This table gathers lattice parameter c, lattice parameter b, Poisson's ratio and refractive index for 16 crystals of space group P2. All of them came from PBEsol calculations run in VASP.

| crystal | c (Å) | b (Å) | Poisson's ratio | long-wavelength refractive index |
|---|---|---|---|---|
| Si3SnO8 | 4.7007 | 5.2133 | 0.265 | 1.96 |
| ZrHfTiGeO8 | 5.7148 | 5.4515 | 0.376 | 2.20 |
| LuYTa2O8 | 5.2435 | 5.3800 | 0.293 | 2.18 |
| Sc2TaNbO8 | 5.0905 | 5.6726 | 0.327 | 2.31 |
| MgZnW2O8 | 4.9300 | 5.6982 | 0.319 | 2.22 |
| YScTa2O8 | 5.1777 | 5.6509 | 0.334 | 2.22 |
| SiGe2SnO8 | 4.8505 | 5.3770 | 0.281 | 2.09 |
| SiSn3O8 | 5.0650 | 5.5922 | 0.301 | 2.12 |
| TaNbGa2O8 | 4.9624 | 5.5771 | 0.322 | 2.30 |
| TaNbIn2O8 | 5.1586 | 5.8027 | 0.330 | 2.26 |
| Si2GeSnO8 | 4.7801 | 5.2803 | 0.279 | 2.02 |
| YScTaNbO8 | 5.1662 | 5.6036 | 0.348 | 2.25 |
| Nb2GaInO8 | 5.0515 | 5.7051 | 0.339 | 2.32 |
| MgZnMo2O8 | 4.8781 | 5.6997 | 0.364 | 2.34 |
| ZrHfTiSiO8 | 5.5628 | 5.4091 | 0.356 | 2.18 |
| Y2TaNbO8 | 5.2833 | 5.4063 | 0.303 | 2.20 |

Crystals with a higher refractive index mostly had a larger lattice parameter b as well. Not every pair followed this tendency. TaNbGa2O8 had the higher refractive index (2.30 against 2.22 for MgZnW2O8), yet its lattice parameter b was smaller: 5.5771 Å against 5.6982 Å. At one end of the range was MgZnMo2O8, with a refractive index of 2.34. At the other was Si3SnO8, with 1.96.